Mean nearest-neighbour distance and density of crystals that contain magnesium

Below are calculated values of the mean nearest-neighbour distance and density for 10 crystals that contain magnesium. The method throughout was PET-OMat-S, run in UPET 0.3.1. Mean atomic masses are worked out from the formulae alone and are not part of the computed results.

```
crystal      structure  mean nearest-neighbour distance (Å)  density (g/cm³)  mean atomic mass (u)
Mg2SiO4          I-42d                               1.7501             2.87                 20.10
MgAl              R-3m                               3.0066             2.19                 25.64
MgSc4ZnO8        F-43m                               2.0711             3.84                 28.39
Mg8SeS7           P3m1                               2.4725             2.19                 31.11
CaMg              R-3m                               3.5173             1.64                 32.19
LiMg14Hf          Amm2                               3.1031             2.44                 32.86
LaMg3            Fm-3m                               3.2407             3.36                 52.96
GdMg2      cubic Laves                               3.2231             4.27                 68.62
MgHgGeSe4          I-4                               2.4840             5.28                 87.63
MgTe2             Pa-3                               2.8530             5.16                 93.17
```

The highest density in the table belongs to MgHgGeSe4 (5.28 g/cm³), and the lowest to CaMg (1.64 g/cm³). Where the density is higher, the mean atomic mass is mostly higher as well, though not in every case. Compare Mg2SiO4 and CaMg. Although Mg2SiO4 has the higher density (2.87 g/cm³, with 1.64 g/cm³ for CaMg), its mean atomic mass is lower, at 20.10 u against 32.19 u. CaMg is less dense than Mg2SiO4 despite its heavier atoms, because they take up more room (32.6 Å³ per atom against 11.6 Å³).